## Ionisation energy, electron affinity and band gap of films with (100) faces

The following table gathers 11 films with (100) faces. For each of them, the ionisation energy, electron affinity and band gap were obtained by calculation with r2SCAN in GPAW 26.7.0. A word on the structures: they were relaxed with PBEsol before the calculations reported here.

```
crystal            crystal structure                     film  ionisation energy (eV)  electron affinity (eV)  band gap (eV)
KCu3S2(100)                     C2/m                   13.2 Å                   3.389                     3.0           0.43
Pb2SeS(100)                   Pmn2_1                    8.6 Å                   4.671                     3.4           1.27
SnPb2TeSe2(100)                 Immm                    4.3 Å                   4.152                     3.4           0.73
Al2In3As5(100)                  Imm2                    4.2 Å                   5.563                     3.6           1.93
SiGe3Sn2(100)                   Imm2          8.3 Å, H-capped                   4.543                     3.8           0.70
Na3Li2Zn5Sb5(100)                  –  11 Å, Li at the surface                   4.294                     3.9           0.36
AlGa2As2P(100)                 I-4m2                    7.9 Å                   5.479                     4.1           1.38
Ga4InAs5(100)                    I-4                    9.1 Å                   5.166                     4.1           1.03
Si2GeC(100)                   Pmn2_1                   10.1 Å                   5.069                     4.7           0.38
AlGaS3(100)                     C2/m                   22.7 Å                   6.461                     5.3           1.18
TiGeO4(100)                     Cmmm                    9.6 Å                   7.868                     6.3           1.53
```

As a broad tendency, the crystals with the higher ionisation energy are also those with the larger band gap, but the tendency admits exceptions. Si2GeC(100) is an exception: its ionisation energy is higher than that of SnPb2TeSe2(100) (5.069 eV against 4.152 eV), yet its band gap is smaller, 0.38 eV against 0.73 eV.